The following table gives calculated values for 12 crystals of space group C2. The mean nearest-neighbour distance and Young's modulus were computed with PET-OMat-S+D3(BJ), and all runs were performed with UPET.

| crystal | mean nearest-neighbour distance (Å) | Young's modulus (GPa) |
|---|---|---|
| LiIn5Te8 | 2.768 | 34.33 |
| Hg5Te3Se2 | 2.727 | 35.73 |
| In5As3P2 | 2.583 | 72.06 |
| Cd2Sn2AsP3 | 2.543 | 73.29 |
| AlGa3Ag4Te4Se4 | 2.537 | 35.87 |
| Hf3Si3As8 | 2.466 | 77.33 |
| Cd2As3P | 2.441 | 48.53 |
| In5As3N2 | 2.327 | 83.14 |
| YScN2 | 2.281 | 321.84 |
| ScInN2 | 2.251 | 277.23 |
| Sc3GaIn2N6 | 2.209 | 280.80 |
| ScAlN2 | 2.065 | 392.98 |

The Young's modulus ranges from 34.33 GPa for LiIn5Te8 to 392.98 GPa for ScAlN2. Where the Young's modulus is higher, the mean nearest-neighbour distance is usually smaller. In5As3P2 and AlGa3Ag4Te4Se4 form an exception: the higher Young's modulus belongs to In5As3P2 (72.06 GPa, compared with 35.87 GPa), whereas its mean nearest-neighbour distance (2.583 Å) is larger than that of AlGa3Ag4Te4Se4 (2.537 Å). For the 4 entries that contain scandium, the mean Young's modulus amounts to 318.21 GPa, as against 57.53 GPa for the remainder.